### Band gap and effective electron mass of crystals of four elements

Calculations with PBE, performed in VASP 6.6.1, provide the band gap and effective electron mass of the 8 crystals of four elements tabulated below.

| crystal | band gap (eV) | electron mass (mₑ) |
|---|---|---|
| YSc2Al3N6 (C2/m) | 0.8 | 0.29 |
| Ba2SrTi3O9 (Pm) | 2.2 | 0.82 |
| Be3Cd4Te6Se (R3m) | 0.8 | 0.13 |
| Mg3ZnSi4N8 (R-3m) | 2.6 | 0.34 |
| Sr2TaInN4 (C2/m) | 0.5 | 0.32 |
| Cd6TeSe2S3 (P31m) | 0.5 | 0.08 |
| Ba2SiN2Cl2 (C2/m) | 2.6 | 0.51 |
| TiWBi2O8 (C2) | 2.1 | 0.86 |

Ordering the crystals by band gap shows that the effective electron mass mostly follows. Those with a larger band gap usually have a larger effective electron mass. A counterexample is provided by Mg3ZnSi4N8 and TiWBi2O8. The former has the larger band gap, 2.6 eV as opposed to 2.1 eV, but the smaller effective electron mass, 0.34 mₑ as opposed to 0.86 mₑ.

The comparison between Be3Cd4Te6Se and Sr2TaInN4 yields an additional exception, since Be3Cd4Te6Se combines the larger band gap (0.8 eV versus 0.5 eV) with an effective electron mass that is smaller than that of Sr2TaInN4 (0.13 mₑ versus 0.32 mₑ). The effective electron mass ranges from 0.08 mₑ for Cd6TeSe2S3 to 0.86 mₑ for TiWBi2O8.